## Results for films that contain tellurium: band gap, electron affinity and ionisation energy

For 18 films that contain tellurium, band gap, electron affinity and ionisation energy were calculated with r2SCAN+rVV10 in VASP. The table sums up what came out. Before these calculations, the structures were relaxed with a different method, PBEsol.

```
crystal          crystal structure                     film  band gap (eV)  electron affinity (eV)  ionisation energy (eV)
BaTe(110)                        –  10 Å, Ba at the surface           1.82                    2.38                   4.197
GeTe(100)                        –  12 Å, Ge at the surface           0.38                    3.85                   4.226
LaTeF(100)                  P4/nmm                   10.6 Å           1.57                    2.88                   4.453
SnPbTeS(11-20)                 R3m                    6.5 Å           0.44                    4.01                   4.455
NiTeSe(11-20)                 P3m1                    3.7 Å           0.15                    4.31                   4.465
Ge4SnTe5(010)                   Cm                    6.3 Å           0.45                    4.32                   4.769
ReMoTe2S2(110)                Imm2                   10.0 Å           0.20                    4.57                   4.775
GeSnTeSe(11-20)                R3m                    8.4 Å           0.73                    4.05                   4.780
GeSnTeS(11-20)                 R3m                    8.3 Å           0.80                    4.02                   4.826
LiSbTe2(11-20)               P-3m1                    8.5 Å           0.69                    4.13                   4.828
PbTe(110)                rock salt                   18.2 Å           0.91                    3.96                   4.865
In2TeS(100)                 Pmn2_1                    6.3 Å           0.36                    4.78                   5.140
HgTe(11-20)               wurtzite                   11.5 Å           0.86                    4.29                   5.148
CdPbTeSe(11-20)                R3m                    4.3 Å           1.82                    3.44                   5.258
Hg2TeSe(110)                Pmc2_1                    3.9 Å           1.13                    4.16                   5.291
MgHg4Te5(100)                I-4m2                    4.6 Å           1.59                    3.73                   5.328
InTe(110)                     C2/m                    8.3 Å           0.63                    4.76                   5.387
MgCd2Te3(010)                 Imm2                    6.9 Å           2.14                    3.65                   5.788
```

The largest band gap in the table belongs to MgCd2Te3(010), at 2.14 eV, and the smallest to NiTeSe(11-20), at 0.15 eV. Sorting by electron affinity mostly sorts by band gap in reverse: crystals with a larger electron affinity generally show a smaller band gap. The trend breaks for HgTe(11-20) and GeTe(100). With 4.29 eV against 3.85 eV, the electron affinity of HgTe(11-20) is larger, while its band gap of 0.86 eV is larger than the 0.38 eV of GeTe(100). If we split the table, the 4 crystals that contain sulfur come to 0.45 eV on average for band gap, and the remaining ones to 1.06 eV.